Calculated density, mean nearest-neighbour distance and band gap of crystals that contain scandium

Calculations with r2SCAN in the unnamed code were carried out for 17 crystals that contain scandium. The table gives the resulting density, mean nearest-neighbour distance and band gap.

```json
[
  {"crystal": "LaScAl2O6", "structure": "R32", "density (g/cm³)": 5.40, "mean nearest-neighbour distance (Å)": 1.96, "band gap (eV)": 4.22},
  {"crystal": "ScSb", "structure": "rock salt", "density (g/cm³)": 5.44, "mean nearest-neighbour distance (Å)": 2.94, "band gap (eV)": 0.00},
  {"crystal": "K2ScBO4", "structure": "F-43m", "density (g/cm³)": 2.72, "mean nearest-neighbour distance (Å)": 1.98, "band gap (eV)": 3.62},
  {"crystal": "ScSbO3", "structure": "R3m", "density (g/cm³)": 4.82, "mean nearest-neighbour distance (Å)": 2.01, "band gap (eV)": 3.93},
  {"crystal": "LaSc2N3", "structure": "P-3m1", "density (g/cm³)": 5.53, "mean nearest-neighbour distance (Å)": 2.35, "band gap (eV)": 0.18},
  {"crystal": "Y3Sc4N7", "structure": "R3m", "density (g/cm³)": 5.06, "mean nearest-neighbour distance (Å)": 2.32, "band gap (eV)": 0.36},
  {"crystal": "Sc6Al2O", "structure": "Fm-3m", "density (g/cm³)": 3.28, "mean nearest-neighbour distance (Å)": 2.39, "band gap (eV)": 0.00},
  {"crystal": "ScAlIn4As4N2", "structure": "P3m1", "density (g/cm³)": 5.24, "mean nearest-neighbour distance (Å)": 2.32, "band gap (eV)": 0.00},
  {"crystal": "LuSc3S4", "structure": "Pm-3m", "density (g/cm³)": 5.01, "mean nearest-neighbour distance (Å)": 2.63, "band gap (eV)": 0.00},
  {"crystal": "ScGa2InS6", "structure": "Imm2", "density (g/cm³)": 3.79, "mean nearest-neighbour distance (Å)": 2.40, "band gap (eV)": 0.56},
  {"crystal": "La6LuSc", "structure": "Pmm2", "density (g/cm³)": 6.23, "mean nearest-neighbour distance (Å)": 3.53, "band gap (eV)": 0.00},
  {"crystal": "LuY2ScO6", "structure": "Cm", "density (g/cm³)": 5.82, "mean nearest-neighbour distance (Å)": 2.13, "band gap (eV)": 4.50},
  {"crystal": "NaScBi2As2", "structure": "Pmm2", "density (g/cm³)": 6.81, "mean nearest-neighbour distance (Å)": 2.86, "band gap (eV)": 0.00},
  {"crystal": "Sc3ZnO", "structure": "Pm-3m", "density (g/cm³)": 4.38, "mean nearest-neighbour distance (Å)": 2.35, "band gap (eV)": 0.00},
  {"crystal": "Sc4AlInN6", "structure": "Pm", "density (g/cm³)": 5.05, "mean nearest-neighbour distance (Å)": 2.20, "band gap (eV)": 1.28},
  {"crystal": "Sc2AlGa4InO12", "structure": "P1", "density (g/cm³)": 5.11, "mean nearest-neighbour distance (Å)": 1.88, "band gap (eV)": 3.40},
  {"crystal": "Sc4O", "structure": "Pm-3m", "density (g/cm³)": 3.44, "mean nearest-neighbour distance (Å)": 2.47, "band gap (eV)": 0.00}
]
```

A larger band gap generally goes together with a smaller mean nearest-neighbour distance in this table. ScGa2InS6 and ScAlIn4As4N2 run against this tendency. ScGa2InS6 has the larger band gap of the two (0.56 eV against 0.00 eV), yet its mean nearest-neighbour distance is larger (2.40 Å against 2.32 Å). Likewise, LuY2ScO6 does not follow the tendency when set beside Sc2AlGa4InO12. Its band gap is larger (4.50 eV against 3.40 eV for Sc2AlGa4InO12), and yet its mean nearest-neighbour distance (2.13 Å) is larger than that of Sc2AlGa4InO12 (1.88 Å). Of the crystals in the table, La6LuSc has the largest mean nearest-neighbour distance (3.53 Å) and Sc2AlGa4InO12 the smallest (1.88 Å).